Computed gap between filled and empty levels, distance to the site's neighbours and change in volume per atom across tellurium-doped crystals that contain sulfur

For 9 tellurium-doped crystals that contain sulfur, the gap between filled and empty levels, distance to the site's neighbours and change in volume per atom were calculated with PBEsol, using VASP, and the results are collected in the table.

| crystal | crystal structure | defect | gap between filled and empty levels (eV) | mean distance to neighbours (Å) | change in volume (%) |
|---|---|---|---|---|---|
| Sb4AsPS4 | Cm | Te-doped, cell of 30 atoms | 0.0 | 2.921 | 2.43 |
| RbYSO | Pmm2 | Te-doped, cell of 32 atoms | 1.1 | 2.914 | 2.20 |
| CdS | zinc blende | Te-doped, cell of 32 atoms | 0.5 | 2.822 | 1.78 |
| MgZnCdS3 | P3m1 | Te-doped, cell of 24 atoms | 0.2 | 2.770 | 3.70 |
| CdHgS2 | P6_3mc | Te-doped, cell of 32 atoms | 0.0 | 2.743 | 2.12 |
| Ag3SBr | R3 | Te-doped, cell of 35 atoms | 0.5 | 2.742 | 1.68 |
| MgZnSeS | P3m1 | Te-doped, cell of 36 atoms | 1.8 | 2.639 | 1.33 |
| PdSeS | Pca2_1 | Te-doped, cell of 24 atoms | 0.0 | 2.521 | 1.52 |
| Ag3PS4 | Pmn2_1 | Te-doped, cell of 32 atoms | 0.7 | 2.456 | 1.44 |

The distance to the site's neighbours spans from 2.456 Å for Te-doped Ag3PS4 to 2.921 Å for Te-doped Sb4AsPS4. The distance to the site's neighbours and the change in volume per atom move mostly in the same direction: a larger distance to the site's neighbours usually goes with a larger change in volume per atom. Te-doped RbYSO and Te-doped MgZnCdS3 go against this tendency: Te-doped RbYSO has the larger distance to the site's neighbours (2.914 Å against 2.770 Å), yet its change in volume per atom is smaller, 2.20 % against 3.70 %.